This table covers 7 films with (11-20) faces. Its columns hold the surface energy and minimum direct gap, which we obtain from PBEsol calculations in VASP 6.6.1.

| crystal | crystal structure | film | surface energy (J/m²) | minimum direct gap (eV) |
|---|---|---|---|---|
| SiPbC2(11-20) | R3m | 10.2 Å | 0.418 | 0.478 |
| In2CS(11-20) | P3m1 | 7.6 Å | 0.827 | 0.553 |
| Ga2AsN(11-20) | P3m1 | 7.2 Å | 0.177 | 0.748 |
| AlGaBi2(11-20) | P3m1 | 4.5 Å | 0.362 | 1.165 |
| In3SbPN(11-20) | P3m1 | 4.0 Å | 0.289 | 1.374 |
| Cd5Te4S(11-20) | R3m | 4.5 Å | 0.220 | 2.000 |
| Li2TaNbO6(11-20) | R-3 | 10.3 Å | 1.106 | 3.127 |

The minimum direct gap is largest for Li2TaNbO6(11-20) and smallest for SiPbC2(11-20): 3.127 eV against 0.478 eV. In this table, the minimum direct gap and the surface energy show no clear relation.